Table of formation energy, mean nearest-neighbour distance and density for crystals that contain silicon

The data set covers 11 crystals that contain silicon. Their formation energy, mean nearest-neighbour distance and density are computed values, from r2SCAN+SOC calculations run in the unnamed code. The mean atomic mass is not a calculated result. It follows directly from the chemical formula.

```
crystal  structure  formation energy (eV/atom)  mean nearest-neighbour distance (Å)  mean atomic mass (u)  density (g/cm³)
WSiC2          R3m                        0.25                                1.929                    59              8.4
TiWSi4        F222                       -0.38                                2.500                    57              7.0
TiTaSi4       F222                       -0.49                                2.534                    57              6.7
SiSnP2       I-42d                        0.06                                2.402                    52              4.0
TiMoSi4       F222                       -0.47                                2.503                    43              5.2
TiNbSi4       F222                       -0.53                                2.540                    42              4.9
ZnSiP2       I-42d                       -0.40                                2.283                    39              3.4
CuSiP2       I-42d                       -0.18                                2.256                    38              3.6
MoSiC2         R3m                        0.22                                1.929                    37              5.3
NbSiC2         R3m                        0.02                                1.960                    36              4.9
VSiC2          R3m                       -0.04                                1.905                    26              3.9
```

The values of formation energy span from -0.53 eV/atom (TiNbSi4) up to 0.25 eV/atom (WSiC2). On the whole, formation energy and mean nearest-neighbour distance move in opposite directions: where the formation energy is higher, the mean nearest-neighbour distance tends to be smaller.

One counter-example is SiSnP2, whose formation energy of 0.06 eV/atom is higher than the -0.18 eV/atom of CuSiP2. Even so, its mean nearest-neighbour distance is larger, at 2.402 Å compared with 2.256 Å. The mean formation energy is -0.47 eV/atom for the 4 crystals that contain titanium and -0.01 eV/atom for those that do not.